Crystals that contain niobium and their calculated shear modulus and mean nearest-neighbour distance

We calculated the shear modulus and mean nearest-neighbour distance of 18 crystals that contain niobium using MACE-MPA-0 as implemented in MACE, and the results are collected in the following table.

\begin{tabular}{lrrr}
\hline
crystal & structure & shear modulus (GPa) & mean nearest-neighbour distance (Å) \\
\hline
NbP2 & I4/mmm & 100.1 & 2.66 \\
NbMnNiIr & Pmm2 & 81.9 & 2.64 \\
NbCo6Mo & P4/mmm & 100.5 & 2.55 \\
Nb3Pd4WSi4 & Pm & 79.8 & 2.48 \\
Nb3CS2 & P-3m1 & 68.1 & 2.40 \\
BaNbPO2 & P4/mmm & 49.7 & 2.37 \\
TaNbC2 & Cm & 84.5 & 2.26 \\
Ta2NbMoC4 & C2/m & 187.1 & 2.20 \\
TaNbN2 & Fdd2 & 177.0 & 2.20 \\
Sr3NbRu2O9 & Cmmm & 60.0 & 2.16 \\
NbVCN & Pmm2 & 113.0 & 2.15 \\
Ta3Nb3C5N & Pm & 77.6 & 2.15 \\
TiNb2N3 & Immm & 105.6 & 2.15 \\
ZrNbCrN3 & Imm2 & 71.2 & 2.14 \\
ScNbB2 & Pmc2\_1 & 114.9 & 2.13 \\
Ta3NbC4 & P-6m2 & 79.2 & 2.13 \\
Ti2TaNbO8 & C2/m & 78.5 & 2.01 \\
Sc2NbSbO8 & Cm & 53.3 & 1.96 \\
\hline
\end{tabular}

The shear modulus is highest for Ta2NbMoC4 (187.1 GPa) and lowest for BaNbPO2 (49.7 GPa). The data do not reveal a clear dependence of the shear modulus on the mean nearest-neighbour distance. For the 4 crystals that contain oxygen, the mean shear modulus amounts to 60.4 GPa, whereas the other crystals have a mean of 102.9 GPa.